Calculated defect formation energy, outward shift of the neighbours and maximum shift of a host atom for nitrogen vacancies in crystals that contain nitrogen

The table lists the defect formation energy, outward shift of the neighbours and maximum shift of a host atom of 13 nitrogen vacancies in crystals that contain nitrogen. We calculate all values with PET-OMat-S in UPET 0.3.1.

| crystal | crystal structure | defect | defect formation energy (eV) | mean outward shift of neighbours (Å) | max. shift of a host atom (Å) |
|---|---|---|---|---|---|
| HfTi3N4 | P4/mmm | N vacancy (next to 1 Hf and 5 Ti), cell of 31 atoms | 2.9 | 0.1 | 0.090 |
| BN | Cmc2_1 | N vacancy, +1% biaxial strain in the (11-20) plane, cell of 31 atoms | 5.6 | 0.0 | 0.067 |
| AlGaIn2N4 | Pm | N vacancy (next to 1 Ga and 3 In), cell of 31 atoms | 1.1 | -0.1 | 0.186 |
| Al2GaInN4 | Pm | N vacancy (next to 3 Al and 1 Ga), cell of 31 atoms | 4.1 | 0.0 | 0.119 |
| ScAl2InN4 | I-4 | N vacancy, cell of 31 atoms | 2.9 | 0.0 | 0.253 |
| ScAl2GaN4 | Pm | N vacancy (next to 3 Al and 1 Ga), cell of 31 atoms | 3.9 | 0.0 | 0.198 |
| WMoN2 | P3m1 | N vacancy (next to 3 Mo and 1 W), cell of 35 atoms | 1.5 | -0.1 | 0.156 |
| ZnSiN2 | R3m | N vacancy (next to 1 Si), cell of 27 atoms | 1.1 | 0.0 | 0.240 |
| Nb2VCN2 | I4/mmm | N vacancy, cell of 29 atoms | 1.6 | 0.0 | 0.150 |
| SiGe2Sn3N8 | Pm | N vacancy (site 2 of 8), cell of 27 atoms | 0.8 | -0.1 | 0.456 |
| Al3Ga2InN6 | Cm | N vacancy (site 6 of 6), cell of 35 atoms | 3.3 | 0.0 | 0.337 |
| Al2B3N5 | Cm | N vacancy (site 5 of 5), cell of 29 atoms | 6.2 | 0.4 | 0.715 |
| Sc3Ga2N5 | C2/m | N vacancy (site 3 of 3), cell of 29 atoms | 2.9 | 0.0 | 0.137 |

The largest maximum shift of a host atom we find is that of the N vacancy in Al2B3N5, 0.715 Å, and the smallest maximum shift of a host atom is that of the N vacancy in BN, 0.067 Å. Sorting the crystals by maximum shift of a host atom does not bring the defect formation energy into any clear order.